Below are 7 crystals that contain hafnium. Their density and volume per atom come from optB86b-vdW calculations carried out in VASP. Only the mean atomic mass is taken from the formula. The other values are calculated.

| crystal | structure | mean atomic mass (u) | density (g/cm³) | volume per atom (Å³) |
|---|---|---|---|---|
| ZrHfTi2N4 | Pmm2 | 52.68 | 8.21 | 10.7 |
| Zr2Hf2CN3 | C2/m | 74.18 | 10.27 | 12.0 |
| Hf4C3N | Pm-3m | 95.50 | 13.02 | 12.2 |
| HfAlCoCu | Pmm2 | 81.99 | 9.45 | 14.4 |
| HfTiTa2Si8 | P2 | 67.74 | 7.58 | 14.8 |
| HfMo2 | cubic Laves | 123.46 | 11.56 | 17.7 |
| Hf2Sn2PI | P4mm | 125.38 | 9.30 | 22.4 |

Crystals with a larger volume per atom mostly have a higher mean atomic mass as well. For HfTiTa2Si8 and Hf4C3N, the volume per atom is 14.8 Å³ and 12.2 Å³, and the mean atomic mass is 67.74 u and 95.50 u. Here the crystal with the larger volume per atom has the lower mean atomic mass, against the tendency.